For 8 bromine-doped crystals, the table shows change in volume per atom and distance to the site's neighbours. These are results of rev-vdW-DF2 calculations run in CP2K.

```
crystal	crystal structure	defect	change in volume (%)	mean distance to neighbours (Å)
PbS	rock salt	Br-doped, cell of 32 atoms	1.52	3.191
LiI	rock salt	Br-doped, cell of 32 atoms	-1.49	2.855
HfTe2	CdI2 type	Br-doped, cell of 27 atoms	-0.34	2.851
ZrSnSe3S	P3m1	Br-doped, −1% biaxial strain in the (0001) plane, cell of 24 atoms	0.16	2.818
AlAs	zinc blende	Br-doped, cell of 54 atoms	0.84	2.767
NbMoSeS3	P3m1	Br-doped, cell of 24 atoms	1.36	2.687
W2TeS3	Pmn2_1	Br-doped, cell of 24 atoms	-1.79	2.686
TaMo3S8	Pmm2	Br-doped, cell of 24 atoms	1.42	2.632
```

Of the crystals listed, Br-doped PbS has the largest change in volume per atom (1.52 %). The smallest belongs to Br-doped W2TeS3 (-1.79 %). The distance to the site's neighbours and the change in volume per atom show no obvious connection here.